Calculations with PBE+D3(BJ) in the unnamed plane-wave code provided the Poisson's ratio, bulk modulus, effective hole mass and band gap of 8 crystals that contain indium, which are listed in the table below.

| crystal | structure | Poisson's ratio | bulk modulus (GPa) | hole mass (mₑ) | band gap (eV) |
|---|---|---|---|---|---|
| In4TeSe2S | Pm | 0.2607 | 25.45 | 0.2 | 0.324 |
| InBi2SbTe4S2 | Pm | 0.2807 | 35.16 | 0.2 | 0.380 |
| GaInS2 | P6_3mc | 0.2550 | 31.33 | 0.3 | 0.972 |
| Ga3InSe2S2 | P3m1 | 0.2511 | 31.11 | 0.3 | 0.943 |
| GaInTeSe | Cm | 0.2826 | 24.36 | 0.2 | 0.306 |
| GaIn3Se3S | P3m1 | 0.2636 | 28.27 | 0.1 | 0.401 |
| In3TeSeS | Cm | 0.2566 | 22.98 | 0.2 | 0.384 |
| In4Te2SeS | Pm | 0.2785 | 24.92 | 0.1 | 0.318 |

Of all entries, GaInS2 shows the largest band gap and GaInTeSe the smallest, with values of 0.972 eV and 0.306 eV. The table shows a tendency for the Poisson's ratio to be lower in crystals whose band gap is larger. InBi2SbTe4S2 and In4TeSe2S run against this tendency. InBi2SbTe4S2 has the larger band gap of the two (0.380 eV and 0.324 eV), while its Poisson's ratio is higher (0.2807 and 0.2607). A mean band gap of 0.342 eV is found for the 5 crystals that contain tellurium, compared with 0.772 eV for the rest.